The table below lists the shear modulus, density and elastic constant C11 of 11 crystals that contain lanthanum, all calculated with MACE-MPA-0 in MACE.

| crystal | structure | shear modulus (GPa) | density (g/cm³) | C11 (GPa) |
|---|---|---|---|---|
| LaAl3O6 | R3 | 95 | 5.088 | 364.7 |
| La2AlBiO6 | R-3 | 37 | 7.220 | 233.7 |
| LaTiSO6 | P312 | 57 | 4.757 | 230.3 |
| NaLaPb2O6 | P4/mmm | 50 | 7.283 | 218.0 |
| La2O3 | P-3m1 | 33 | 6.553 | 182.7 |
| La2SeO2 | P-3m1 | 43 | 6.192 | 134.7 |
| LaPtBi | half-Heusler | 31 | 10.761 | 124.9 |
| LaInPd | P-62m | 28 | 8.100 | 99.8 |
| LaSm | R-3m | 19 | 6.775 | 59.0 |
| LaMg | CsCl type | 23 | 4.349 | 54.1 |
| LaYBr3Cl3 | P-6 | 14 | 4.222 | 33.0 |

Crystals with a higher elastic constant C11 tend to have a higher shear modulus as well, though not in every case. An example that goes the other way: the elastic constant C11 of La2AlBiO6 (233.7 GPa) is higher than that of NaLaPb2O6 (218.0 GPa), and still La2AlBiO6 has a lower shear modulus, 37 GPa compared with 50 GPa.